Here we list 10 films that contain aluminium together with their surface energy and mean nearest-neighbour distance. The values are results of PET-OMat-S calculations that we run in UPET 0.3.1.

| crystal | crystal structure | film | surface energy (J/m²) | mean nearest-neighbour distance (Å) |
|---|---|---|---|---|
| AlAg(11-20) | R-3m | 8.9 Å | 0.83 | 2.7499 |
| AlGaIn3Sb5(11-20) | R3m | 4.5 Å | 0.33 | 2.7421 |
| NbAl6W(010) | C2/m | 5.8 Å | 1.87 | 2.6749 |
| MnAl(110) | P4/mmm | 3.9 Å | 1.79 | 2.6067 |
| ZrAlNi(10-10) | P-62m | 11.8 Å | 1.96 | 2.5474 |
| Al4CuRu(11-20) | R-3m | 6.1 Å | 1.30 | 2.4720 |
| AlGa2As3(100) | Imm2 | 6.0 Å | 0.64 | 2.4710 |
| Al2Cu(10-10) | CdI2 type | 5.0 Å | 0.96 | 2.4641 |
| AlCo2(11-20) | P-3m1 | 7.9 Å | 2.08 | 2.4109 |
| Al2PN(11-20) | P3m1 | 8.7 Å | 0.32 | 1.9863 |

At the top of the range for surface energy stands AlCo2(11-20) with 2.08 J/m². At the bottom stands Al2PN(11-20) with 0.32 J/m². We find no clear link between surface energy and mean nearest-neighbour distance in these data.